Crystals that contain tungsten and their density of states near the Fermi level, mean nearest-neighbour distance, degree of spin polarisation near the Fermi level and density

For 11 crystals that contain tungsten, this entry gives density of states near the Fermi level, mean nearest-neighbour distance, degree of spin polarisation near the Fermi level and density as obtained from PBEsol calculations in VASP.

| crystal | structure | DOS within 0.2 eV of the Fermi level (states/eV per atom) | mean nearest-neighbour distance (Å) | degree of spin polarisation (%) | density (g/cm³) |
|---|---|---|---|---|---|
| Co4WMo | F-43m | 1.7 | 2.4399 | 12.13 | 12.310 |
| MnW | R-3m | 1.3 | 2.6058 | 10.60 | 14.565 |
| Co6RuW | P-6m2 | 1.1 | 2.4584 | 13.02 | 12.049 |
| CoCuW4 | R-3m | 1.1 | 2.4259 | 5.37 | 15.140 |
| TiAl3Co3W | P-4m2 | 1.0 | 2.5647 | 23.39 | 7.883 |
| HfCoWSi2 | I-4m2 | 0.9 | 2.4456 | 36.33 | 10.745 |
| VWSi | half-Heusler | 0.9 | 2.5317 | 3.40 | 8.736 |
| CrW3MoN5 | P3m1 | 0.6 | 2.1331 | 13.32 | 13.208 |
| MnWAsP | P3m1 | 0.6 | 2.3610 | 1.69 | 10.170 |
| Al5NiW2 | P4/mmm | 0.6 | 2.6457 | 15.07 | 8.161 |
| Zn2FeW | P4/mmm | 0.5 | 2.6101 | 4.33 | 11.407 |

Between MnWAsP, at 1.69 %, and HfCoWSi2, at 36.33 %, lie all other degrees of spin polarisation near the Fermi level of the table. Sorting the table by degree of spin polarisation near the Fermi level does not bring the densities into any clear order. The 5 crystals that contain cobalt have a mean degree of spin polarisation near the Fermi level of 18.05 %. The others average 8.07 %.